### Computed Fermi velocity and lattice parameter c of some crystals of space group R3m that contain arsenic

Using VASP 6.6.1, the Fermi velocity and lattice parameter c of 9 crystals of space group R3m that contain arsenic were calculated with PBE. The results are set out in the table below.

```
crystal   mean Fermi velocity (×10⁵ m/s)   c (Å)
CdHgAsF                              4.0  18.480
GaAuAsP                              6.1  20.754
HgSnBiAs                             4.3  23.250
Hg2AsF                               4.6  18.584
MgReAs2                              2.5  19.594
MgPtAs2                              4.6  19.389
NiAgAsI                              3.7  21.493
ZnSiAs2                              4.0  19.509
BaHfBiAs                             5.5  23.608
```

In this table, Fermi velocity and lattice parameter c show no clear relation to each other.

The calculations leave open whether each of these crystals can be made, and some of them have so far existed only on paper.